Table of maximum gap near the Fermi level, maximum shift of a host atom and outward shift of the neighbours: point defects in crystals that contain chlorine

For 6 point defects in crystals that contain chlorine, CP2K calculations at the LDA level give the maximum gap near the Fermi level, maximum shift of a host atom and outward shift of the neighbours shown below.

| crystal | crystal structure | defect | max. gap near the Fermi level (eV) | max. shift of a host atom (Å) | mean outward shift of neighbours (Å) |
|---|---|---|---|---|---|
| AgCl | rock salt | Cl vacancy, cell of 31 atoms | 1.31 | 0.72 | -0.718 |
| CuBiSCl2 | Cmcm | Bi-on-S antisite, cell of 30 atoms | 0.29 | 0.79 | 0.331 |
| Ti2BrN2Cl | R3m | N-on-Cl antisite, cell of 24 atoms | 0.95 | 0.22 | 0.031 |
| BiSCl | Pnma | S vacancy, cell of 23 atoms | 1.44 | 0.49 | -0.208 |
| Cd2I3Cl | R-3m | Cl-on-I antisite, cell of 24 atoms | 1.83 | 0.13 | -0.039 |
| K3I2Cl | C2/m | Cl vacancy, +2.4% biaxial strain in the (11-20) plane, cell of 23 atoms | 2.55 | 0.20 | 0.110 |

The largest maximum gap near the Fermi level belongs to the Cl vacancy in K3I2Cl (2.55 eV), the smallest to the Bi-on-S antisite in CuBiSCl2 (0.29 eV). The maximum shift of a host atom is mostly smaller where the maximum gap near the Fermi level is larger. Against this tendency, the maximum gap near the Fermi level of the Cl vacancy in AgCl exceeds that of the N-on-Cl antisite in Ti2BrN2Cl (1.31 eV against 0.95 eV), while its maximum shift of a host atom is larger: 0.72 Å against 0.22 Å.